## Elastic constant C12, density of states near the Fermi level and volume per atom of crystals of the CsCl type

All entries are calculated values: the elastic constant C12, density of states near the Fermi level and volume per atom of 10 crystals of the CsCl type, computed with r2SCAN using GPAW 26.7.0.

```
crystal  C12 (GPa)  DOS within 0.2 eV of the Fermi level (states/eV per atom)  volume per atom (Å³)
YAg             54                                                       0.59                23.836
CoGe           134                                                       0.25                12.161
CdPd           129                                                       0.38                17.015
YCd             50                                                       0.86                25.988
MnSi           181                                                       0.89                10.667
CdAg            88                                                       0.24                18.679
ScAg            73                                                       0.71                19.949
LaAg            45                                                       0.85                27.826
LiMg            21                                                       0.39                20.314
ZnCu           127                                                       0.24                12.547
```

No crystal in the table exceeds the elastic constant C12 of MnSi (181 GPa), and none falls below that of LiMg (21 GPa). A higher elastic constant C12 is, for most entries, accompanied by a smaller volume per atom. YCd and LiMg run counter to this tendency. With 50 GPa, YCd has a higher elastic constant C12 than LiMg with 21 GPa, but a larger volume per atom: 25.988 Å³ compared with 20.314 Å³. Replacing one element successively by those below it in its group lowers the elastic constant C12 at each step (ScAg 73 GPa, YAg 54 GPa, LaAg 45 GPa).